Densities of states near the Fermi level for a set of crystals that contain silver

The densities of states near the Fermi level of 10 crystals that contain silver were calculated with GPAW at the PBEsol level and are collected in the table. Note on the columns: the mean atomic mass is taken from the formula, not calculated.

```
crystal             DOS within 0.2 eV of the Fermi level (states/eV per atom)  mean atomic mass (u)
Ag4AsH (R-3m)                                                           0.345                    85
Al3CuAg (P2/m)                                                          0.275                    50
ScAlCdAg (F-43m)                                                        0.378                    73
Cs2AgAuCl6 (Fm-3m)                                                      0.227                    78
AgO2 (rutile)                                                           0.389                    47
AgAu2Sn (Heusler)                                                       0.242                   155
Ag6Mo (Fm-3m)                                                           0.491                   106
GaAg2BC2 (P-6m2)                                                        0.236                    53
In2AgAuSn6 (C2)                                                         0.403                   125
AlCoCu4Ag2 (Pmm2)                                                       0.706                    69
```

At the top end, AlCoCu4Ag2 reaches a density of states near the Fermi level of 0.706 states/eV per atom, and at the bottom end Cs2AgAuCl6 has 0.227 states/eV per atom. In this table there is no clear relation between density of states near the Fermi level and mean atomic mass.